Crystals of three elements: calculated elastic constant C11, Young's modulus and density

For 7 crystals of three elements, we calculated the elastic constant C11, Young's modulus and density with r2SCAN, using VASP, and the results are collected in the table below.

| crystal | structure | C11 (GPa) | Young's modulus (GPa) | density (g/cm³) |
|---|---|---|---|---|
| Cu2HgCl4 | I-42m | 25.3 | 8 | 4.650 |
| RbCdBr3 | cubic perovskite | 53.5 | 34 | 4.346 |
| KHgSb | P6_3/mmc | 77.4 | 38 | 5.769 |
| LaTlTe2 | R-3m | 54.4 | 43 | 6.486 |
| In2BiP | P-4m2 | 82.9 | 57 | 6.161 |
| ThLaAg4 | P6/mmm | 123.7 | 64 | 9.370 |
| MgHfO3 | R3m | 237.0 | 68 | 6.052 |

In general, the Young's modulus is higher where the density is higher, although the trend is not strict. An exception is LaTlTe2: its density is higher than that of MgHfO3 (6.486 g/cm³ against 6.052 g/cm³), yet its Young's modulus is lower (43 GPa against 68 GPa). The density ranges from 4.346 g/cm³ for RbCdBr3 up to 9.370 g/cm³ for ThLaAg4.